Crystals that contain iodine: volume per atom and band gap

Each row gives the calculated volume per atom and band gap of one of 10 crystals that contain iodine (rev-vdW-DF2, Quantum ESPRESSO 7.5).

| crystal | structure | volume per atom (Å³) | band gap (eV) |
|---|---|---|---|
| Ta2I2F11 | C2 | 18.31 | 0.000 |
| As4IN | P3m1 | 21.57 | 0.000 |
| TlI | zinc blende | 59.72 | 2.376 |
| IrTe6I3 | R-3c | 34.76 | 0.778 |
| InI3 | P2_1/c | 43.48 | 1.870 |
| Ag2PbAsI | P3m1 | 27.83 | 0.411 |
| PbI2 | R-3m | 43.02 | 2.196 |
| Cd2Si2Sb3I3 | Cm | 29.71 | 0.000 |
| GeSnI2O2 | P4mm | 22.47 | 0.000 |
| InTlGeI3Cl3 | R3m | 32.61 | 0.000 |

In most pairs of crystals, the one with the larger band gap also has the larger volume per atom. Compare Ag2PbAsI and InTlGeI3Cl3: the band gap is 0.411 eV against 0.000 eV, so larger for Ag2PbAsI, but the volume per atom of Ag2PbAsI, 27.83 Å³, is smaller than the 32.61 Å³ of InTlGeI3Cl3.